Calculated effective electron mass and band gap for crystals of space group Pm that contain sulfur

The 6 crystals of space group Pm that contain sulfur in the table below are compared by their effective electron mass and band gap. Every entry is a calculated value, obtained with PBE+D3 as implemented in VASP 6.6.1. The crystal structures used here had previously been relaxed with PBE+D3(BJ).

```
crystal     electron mass (mₑ)  band gap (eV)
Bi3SbS4Br4                 0.4           1.74
BiSb3S4Br4                 0.4           1.59
GaIn3S4                    0.2           0.82
GaIn3SeS3                  0.1           0.70
GaIn3Se2S2                 0.1           0.54
GaIn3Se3S                  0.1           0.47
```

The band gap ranges from 0.47 eV for GaIn3Se3S to 1.74 eV for Bi3SbS4Br4. Broadly speaking, effective electron mass and band gap increase together in this table. Separating out the 3 crystals that contain selenium gives an average band gap of 0.57 eV for this group and 1.38 eV for all others.